### Point defects in crystals that contain nitrogen and their calculated outward shift of the neighbours, defect formation energy, maximum gap near the Fermi level and maximum shift of a host atom

We list below the outward shift of the neighbours, defect formation energy, maximum gap near the Fermi level and maximum shift of a host atom of 12 point defects in crystals that contain nitrogen. None of these numbers is measured: all come from PBEsol calculations run in VASP.

| crystal | crystal structure | defect | mean outward shift of neighbours (Å) | defect formation energy (eV) | max. gap near the Fermi level (eV) | max. shift of a host atom (Å) |
|---|---|---|---|---|---|---|
| YScAlN3 | P3m1 | Al-on-Y antisite, cell of 24 atoms | -0.11 | 1.47 | 0.608 | 0.398 |
| Mg2SiSnN4 | Ama2 | Si-on-Sn antisite, cell of 32 atoms | -0.27 | -2.49 | 0.763 | 0.302 |
| Hf3Ge3N8 | R3 | N vacancy (next to 1 Ge and 2 Hf), cell of 27 atoms | -0.16 | 2.79 | 1.133 | 0.266 |
| AlGaIn2N4 | I-4 | Al-on-In antisite (site 1 of 2), cell of 32 atoms | -0.19 | -2.47 | 1.069 | 0.195 |
| Si2GeN4 | R3m | N vacancy (site 3 of 4), cell of 27 atoms | -0.01 | 4.39 | 0.763 | 0.194 |
| Zr3Si3N8 | R3 | N vacancy (next to 3 Si), cell of 27 atoms | 0.02 | 4.65 | 1.131 | 0.177 |
| Sn3N4 | Fd-3m | N vacancy, cell of 27 atoms | -0.01 | 1.53 | 0.446 | 0.160 |
| ScAl2InN4 | P2/m | Sc-on-Al antisite (site 1 of 2), cell of 32 atoms | 0.08 | -1.18 | 1.648 | 0.089 |
| ScAlN2 | P4/mmm | Sc-on-Al antisite, cell of 32 atoms | 0.08 | -2.10 | 0.448 | 0.086 |
| Y3Sc2InN6 | Pmm2 | In-on-Y antisite (site 3 of 3), cell of 24 atoms | 0.00 | 3.96 | 0.817 | 0.069 |
| ScInN2 | P2/m | Sc-on-In antisite (site 2 of 2), cell of 24 atoms | -0.05 | -4.37 | 1.223 | 0.054 |
| ScGaN2 | R-3m | Sc-on-Ga antisite, cell of 28 atoms | 0.03 | -3.47 | 1.094 | 0.043 |

In most of the table, the outward shift of the neighbours falls as the maximum shift of a host atom rises, so that a larger maximum shift of a host atom tends to come with a smaller outward shift of the neighbours. The N vacancy in Zr3Si3N8 and the Sc-on-In antisite in ScInN2 go against the tendency. Although the maximum shift of a host atom of the N vacancy in Zr3Si3N8 is larger (0.177 Å versus 0.054 Å), its outward shift of the neighbours is larger than that of the Sc-on-In antisite in ScInN2 (0.02 Å versus -0.05 Å).

Compare also the Al-on-Y antisite in YScAlN3 with the Al-on-In antisite in AlGaIn2N4: with 0.398 Å against 0.195 Å, the maximum shift of a host atom of the Al-on-Y antisite in YScAlN3 is larger, and still the outward shift of the neighbours of the Al-on-Y antisite in YScAlN3 is larger, at -0.11 Å against -0.19 Å for the Al-on-In antisite in AlGaIn2N4. With maximum shifts of a host atom of 0.195 Å and 0.194 Å, the Al-on-In antisite in AlGaIn2N4 and the N vacancy in Si2GeN4 are almost alike in this respect, yet the outward shift of the neighbours is -0.19 Å for the one and -0.01 Å for the other.